### Table of band gaps for crystals that contain indium

The following 10 crystals that contain indium are shown with band gaps. The calculations used HSE06@PBE and were run in GPAW 26.7.0. Before these calculations, all crystal structures had been relaxed with PBEsol. The mean atomic mass comes from the chemical formula, not from the calculations. Calculations of this kind do not show whether all of these crystals can be made. Some exist only on paper.

\begin{tabular}{lrr}
\hline
crystal & band gap (eV) & mean atomic mass (u) \\
\hline
SrInAs (P3m1) & 0.58 & 92 \\
AlGa4InAs3P3 (P1) & 1.72 & 62 \\
YInN2 (P-3m1) & 1.91 & 58 \\
Al5InAs4P2 (Pmm2) & 1.89 & 51 \\
NbInO4 (P-4m2) & 4.01 & 45 \\
Al4GaInN6 (P3m1) & 2.62 & 31 \\
In8AsP7 (Fmm2) & 1.18 & 76 \\
YInN2 (P2\_1/m) & 1.58 & 58 \\
AlInP2 (Pmc2\_1) & 2.20 & 51 \\
NaInS2 (R-3m) & 2.78 & 50 \\
\hline
\end{tabular}

At 4.01 eV, the band gap of NbInO4 is the largest here. The band gap of SrInAs, 0.58 eV, is the smallest. A higher mean atomic mass goes with a smaller band gap in most cases here. AlGa4InAs3P3 and YInN2 (P2_1/m) go against this. The mean atomic mass of AlGa4InAs3P3 is higher, 62 u against 58 u. Yet its band gap is larger, 1.72 eV against 1.58 eV. Averaged over the 4 crystals that contain arsenic, the band gap is 1.34 eV. For the others it is 2.52 eV.